# Crystals with the spinel structure compared by lattice parameter a and density

We calculated the lattice parameter a and density of 6 crystals with the spinel structure with rigid-ion Morse. The calculations used LAMMPS. The table gives the results. The mean atomic mass comes from the chemical formula, not from the calculations.

| crystal | a (Å) | mean atomic mass (u) | density (g/cm³) |
|---|---|---|---|
| MnFe2O4 | 8.454 | 33 | 5.071 |
| ZnCr2O4 | 8.362 | 33 | 5.303 |
| Co2GeO4 | 8.347 | 36 | 5.814 |
| Fe2CoO4 | 8.326 | 34 | 5.400 |
| MnAl2O4 | 8.182 | 25 | 4.193 |
| Ni2SiO4 | 8.093 | 30 | 5.250 |

A trend links the two properties. When the density is higher, the mean atomic mass is usually higher as well. Compare Ni2SiO4 with MnFe2O4. The density of Ni2SiO4 is higher, at 5.250 g/cm³ against 5.071 g/cm³. But its mean atomic mass is lower, at 30 u against 33 u. The volume per atom of MnFe2O4 is 10.79 Å³, compared with 9.47 Å³ for Ni2SiO4. This outweighs the heavier atoms of MnFe2O4, so MnFe2O4 is the less dense of the two. The highest density in the table belongs to Co2GeO4 (5.814 g/cm³). The lowest density belongs to MnAl2O4 (4.193 g/cm³).